## Defect formation energy and maximum shift of a host atom across point defects in crystals that contain oxygen

The defect formation energy and maximum shift of a host atom below were calculated for 10 point defects in crystals that contain oxygen with SevenNet-0, using SevenNet 0.13.0.

| crystal | crystal structure | defect | defect formation energy (eV) | max. shift of a host atom (Å) |
|---|---|---|---|---|
| LaYNb2O8 | C2 | La interstitial, cell of 25 atoms | 2.895 | 0.5 |
| SiO2 | C2 | O vacancy (site 1 of 5), cell of 23 atoms | 5.697 | 0.3 |
| Zr2SiGeO8 | I-4 | Ge-on-Zr antisite (site 2 of 2), cell of 24 atoms | 7.868 | 0.1 |
| Mg3ZnO4 | R-3m | Mg vacancy (site 1 of 2), cell of 31 atoms | 7.236 | 0.1 |
| BaZr2PbO6 | Pmm2 | O vacancy (2-fold site), cell of 29 atoms | 5.149 | 0.7 |
| Zr3HfO8 | Pmm2 | O vacancy (site 3 of 6), cell of 23 atoms | 6.045 | 0.2 |
| GdOF | R-3m | Gd interstitial, cell of 25 atoms | 5.999 | 0.2 |
| CeO2 | fluorite | Ce vacancy, cell of 23 atoms | 16.428 | 0.1 |
| Ba3Ti2TaO9 | P4/mmm | O interstitial, cell of 31 atoms | −0.111 | 1.0 |
| LuScSi2O7 | C2 | O vacancy (site 4 of 4), cell of 32 atoms | 6.701 | 0.3 |

The Ce vacancy in CeO2 tops the table in defect formation energy with 16.428 eV, while the O interstitial in Ba3Ti2TaO9 is at the bottom with −0.111 eV. In most cases, a crystal with a larger maximum shift of a host atom has a lower defect formation energy. One exception is the O vacancy in LuScSi2O7 compared with the Gd interstitial in GdOF: a larger maximum shift of a host atom (0.3 Å against 0.2 Å), but a higher defect formation energy (6.701 eV against 5.999 eV).